**Calculated density of states near the Fermi level and net spin moment per atom for crystals of space group P4/nmm**

Here are calculated density of states near the Fermi level and net spin moment per atom for 7 crystals of space group P4/nmm. The calculations were done with LDA in FLEUR. Structure relaxation was done earlier with PBE, and I kept those structures here. Calculations of this kind don't show whether all of these crystals can be made. Some of them exist only on paper.

\begin{tabular}{lrr}
\hline
crystal & DOS within 0.2 eV of the Fermi level (states/eV per atom) & net moment per atom (μB) \\
\hline
MnCuAs & 0.3 & 0.00 \\
YMnAs2 & 0.5 & 0.45 \\
FeBiAsS & 0.7 & 0.42 \\
MnGaGe & 0.7 & 0.58 \\
FeSbAsS & 0.8 & 0.40 \\
LaMnSbO & 0.8 & 0.79 \\
FeNi & 1.0 & 1.46 \\
\hline
\end{tabular}

I see a general tendency for a higher density of states near the Fermi level to go with a larger net spin moment per atom. One case against the trend: for FeSbAsS the density of states near the Fermi level is 0.8 states/eV per atom and the net spin moment per atom is 0.40 μB, for YMnAs2 the density of states near the Fermi level is 0.5 states/eV per atom and the net spin moment per atom is 0.45 μB. The higher density of states near the Fermi level here comes with the smaller net spin moment per atom.

For the crystals that contain arsenic, 4 in all, the net spin moment per atom averages 0.32 μB. For the remaining ones it averages 0.94 μB. Of all entries, FeNi has the largest net spin moment per atom, at 1.46 μB, and MnCuAs has the smallest, at 0.00 μB.